For 6 crystals of space group Imm2, the minimum direct gap, effective hole mass and effective electron mass were calculated with WC using GPAW 26.7.0 and are given below. The structures used here had been relaxed with PBEsol in a previous step. Unlike the other columns, the mean atomic mass requires no calculation beyond the formula.

```
crystal     minimum direct gap (eV)  hole mass (mₑ)  electron mass (mₑ)  mean atomic mass (u)
Zn2BeS3                         2.9             0.4                0.22                 39.33
HfSiGeSnO8                      2.0             1.5                0.31                 43.83
Si2SnPbO8                       1.0             1.5                0.21                 42.51
HfSiGePbO8                      0.8             1.6                0.22                 51.20
Cd4HgS5                         0.6             0.2                0.08                 81.05
AlGaInAs3                       0.4             0.1                0.04                 72.72
```

In general, the minimum direct gap is smaller where the mean atomic mass is higher. HfSiGeSnO8 does not follow this tendency: its mean atomic mass is higher than that of Si2SnPbO8 (43.83 u compared with 42.51 u), yet its minimum direct gap is larger (2.0 eV compared with 1.0 eV). Among these crystals, the minimum direct gap is largest for Zn2BeS3, at 2.9 eV, and smallest for AlGaInAs3, at 0.4 eV.